**A comparison of density of states near the Fermi level, surface energy and mean nearest-neighbour distance across films that contain tin**

Using r2SCAN in VASP, I worked out the density of states near the Fermi level, surface energy and mean nearest-neighbour distance for 11 films that contain tin, and these calculated values make up the table below.

| crystal | crystal structure | film | DOS within 0.2 eV of the Fermi level (states/eV per atom) | surface energy (J/m²) | mean nearest-neighbour distance (Å) |
|---|---|---|---|---|---|
| Ni3Sn(0001) | P6_3/mmc | 6.3 Å | 1.208 | 1.565 | 2.53 |
| Ag2Pd3Sn(010) | C2/m | 6.2 Å | 0.438 | 1.194 | 2.74 |
| Si2GeSnC2(11-20) | P3m1 | 7.0 Å | 0.414 | 1.153 | 1.97 |
| PdSn(010) | Pnma | 7.9 Å | 0.390 | 1.113 | 2.65 |
| Cu3Sn(0001) | P6_3/mmc | 4.3 Å | 0.507 | 1.030 | 2.59 |
| NiAg2Sn(100) | P4/nmm | 4.2 Å | 0.553 | 0.988 | 2.63 |
| Ag2PdSn(100) | Pmmn | 4.7 Å | 0.521 | 0.816 | 2.71 |
| Ag3Sn(100) | Pmmn | 4.8 Å | 0.477 | 0.700 | 2.94 |
| CdSnAs2(11-20) | R-3m | 8.0 Å | 0.417 | 0.524 | 2.70 |
| AuSn(110) | P4/mmm | 14.6 Å | 0.398 | 0.427 | 2.96 |
| GaSnTe2(110) | P4/mmm | 15.2 Å | 0.455 | 0.186 | 2.99 |

Of the crystals in the table, Ni3Sn(0001) has the highest surface energy (1.565 J/m²) and GaSnTe2(110) has the lowest surface energy (0.186 J/m²). Broadly speaking, the surface energy falls as the mean nearest-neighbour distance rises, though there are some exceptions. One exception concerns Ag2Pd3Sn(010) and NiAg2Sn(100). The mean nearest-neighbour distance is larger for Ag2Pd3Sn(010) (2.74 Å) than for NiAg2Sn(100) (2.63 Å), while the surface energy of Ag2Pd3Sn(010), at 1.194 J/m², is higher than that of NiAg2Sn(100), at 0.988 J/m². With nearly equal mean nearest-neighbour distance, 2.74 Å for Ag2Pd3Sn(010) and 2.70 Å for CdSnAs2(11-20), the two crystals still have a clearly different surface energy, 1.194 J/m² and 0.524 J/m².